Calculated minimum direct gap, mean nearest-neighbour distance and density of crystals of space group I-42d

We calculated the minimum direct gap, mean nearest-neighbour distance and density of 11 crystals of space group I-42d with r2SCAN+D3(BJ), using VASP, and collect the results in the table below.

```
crystal  minimum direct gap (eV)  mean nearest-neighbour distance (Å)  density (g/cm³)
GeS2                         3.2                                 2.23             3.24
MgSiN2                       4.3                                 1.83             3.20
SnS2                         2.2                                 2.41             3.74
AlAuS2                       1.3                                 2.31             5.85
MgGeAs2                      1.3                                 2.47             4.22
SiS2                         3.5                                 2.13             2.37
MgCdTe2                      2.2                                 2.79             4.80
MgSnAs2                      1.1                                 2.60             4.48
AlAuSe2                      0.7                                 2.44             6.66
AlAuTe2                      0.8                                 2.65             6.75
MgSiAs2                      1.5                                 2.41             3.65
```

In general, the density increases with the mean nearest-neighbour distance, so that a larger mean nearest-neighbour distance mostly goes along with a higher density. For MgGeAs2 and AlAuS2 the trend is reversed: MgGeAs2 has the larger mean nearest-neighbour distance of the two (2.47 Å against 2.31 Å), while its density is lower (4.22 g/cm³ against 5.85 g/cm³).

A comparison of MgGeAs2 and AlAuSe2 reveals a clear difference in density (4.22 g/cm³ and 6.66 g/cm³) despite nearly equal values of the mean nearest-neighbour distance (2.47 Å and 2.44 Å). Among the crystals considered, MgCdTe2 has the largest mean nearest-neighbour distance (2.79 Å), whereas MgSiN2 has the smallest mean nearest-neighbour distance (1.83 Å).